## Band gap and density for a set of crystals that contain selenium

The table lists the band gap and density of 11 crystals that contain selenium. All values were calculated with r2SCAN in VASP.

\begin{tabular}{lrr}
\hline
crystal & band gap (eV) & density (g/cm³) \\
\hline
Pb6Te5Se (P2/m) & 0.879 & 7.99 \\
Ge3SnTe2Se2 (Pmmm) & 0.000 & 6.03 \\
CdPb3Te2Se2 (Cm) & 0.863 & 7.83 \\
Mg3ZnSe4 (Cmmm) & 0.903 & 4.71 \\
Mg5SeS4 (I-4m2) & 3.645 & 2.35 \\
Na2TiZnSe3S (Cm) & 0.950 & 3.67 \\
Cd6Se5S (P3m1) & 1.100 & 5.38 \\
GeSe (rock salt) & 0.000 & 5.68 \\
CoHSe2 (Cmcm) & 0.000 & 5.51 \\
Na4Mg2SeS3 (Pmm2) & 3.196 & 2.07 \\
LiAlSe2 (R3m) & 1.340 & 3.46 \\
\hline
\end{tabular}

Pb6Te5Se has the highest density, 7.99 g/cm³. Na4Mg2SeS3 has the lowest density, 2.07 g/cm³. A trend links the two properties. When the band gap is larger, the density is usually lower. Pb6Te5Se and GeSe go against this trend. The band gap of Pb6Te5Se is larger (0.879 eV against 0.000 eV). Yet its density is higher: 7.99 g/cm³ against 5.68 g/cm³. On average, the density is 7.28 g/cm³ for the 3 crystals that contain tellurium. For the rest, it is 4.10 g/cm³.

Some of these crystals exist only on paper. The calculations do not show whether all of them can be made.